Computed minimum direct gap and Young's modulus for a set of crystals that contain sulfur

For 15 crystals that contain sulfur, the minimum direct gap and Young's modulus were calculated with PBEsol, using Quantum ESPRESSO. The results are given in the table below.

| crystal | minimum direct gap (eV) | Young's modulus (GPa) |
|---|---|---|
| Al4SeC2S (I-4) | 1.35 | 160.45 |
| Be2HgS3 (P3m1) | 1.07 | 98.89 |
| Zn2BeSe2S (Imm2) | 2.01 | 93.45 |
| ZnS (R3m) | 2.12 | 89.49 |
| AlInS3 (P6_3/mmc) | 1.15 | 87.09 |
| MgPbS2 (Pmmn) | 1.44 | 84.18 |
| CuSbS2 (P3m1) | 0.41 | 81.92 |
| MgPb2S3 (Immm) | 1.24 | 79.21 |
| NaYS2 (R-3m) | 2.98 | 78.39 |
| Zn4TeSeS2 (Pmm2) | 1.10 | 76.71 |
| Zn4TeSe2S (Pmm2) | 0.92 | 74.74 |
| RbYS2 (R-3m) | 2.83 | 71.66 |
| LiAgS (half-Heusler) | 0.44 | 60.52 |
| Cd4Se3S (P3m1) | 0.54 | 42.08 |
| K4SeS (R-3m) | 2.25 | 24.17 |

At the upper end of the Young's modulus values is Al4SeC2S, with 160.45 GPa. At the lower end is K4SeS, with 24.17 GPa. The minimum direct gap does not follow the Young's modulus in any clear way across this set.